Comparing crystals that contain nickel by elastic constant C44, elastic constant C13 and volume per atom

Here are 12 crystals that contain nickel with their elastic constant C44, elastic constant C13 and volume per atom. Every value comes from a PET-OMat-S calculation run in UPET.

| crystal | structure | C44 (GPa) | C13 (GPa) | volume per atom (Å³) |
|---|---|---|---|---|
| Mn2CoNi12Pt | I4/mmm | 124.01 | 149.57 | 11.4 |
| NiPt2Re | P4/mmm | 92.45 | 239.74 | 14.3 |
| TiCoNiSi6 | I4mm | 92.34 | 115.56 | 14.2 |
| TiNi9Mo2 | R3m | 66.88 | 135.66 | 11.8 |
| NiCu4Ag2 | I4mm | 65.20 | 123.28 | 13.3 |
| ZnBe6Ni | R-3m | 61.52 | 41.13 | 8.9 |
| AlInNi2Cu2 | P3m1 | 51.49 | 87.20 | 13.9 |
| NiAgIr2 | P3m1 | 42.25 | 126.75 | 14.5 |
| CoNiGe4 | R-3m | 37.41 | 103.58 | 15.3 |
| Zr2NiPd | P4/mmm | 26.61 | 131.47 | 17.6 |
| CsFeNiAs2 | I-4m2 | 23.16 | 28.58 | 22.4 |
| Al4NiAg3 | R3 | 13.81 | 78.90 | 15.7 |

- Look down the table and a trend appears: crystals whose elastic constant C44 is higher usually have a volume per atom that is smaller.
- NiPt2Re and ZnBe6Ni go against this trend. NiPt2Re has the higher elastic constant C44 (92.45 GPa against 61.52 GPa), yet its volume per atom is larger, at 14.3 Å³ against 8.9 Å³.
- CsFeNiAs2 has the largest volume per atom in the table, at 22.4 Å³, and ZnBe6Ni the smallest, at 8.9 Å³.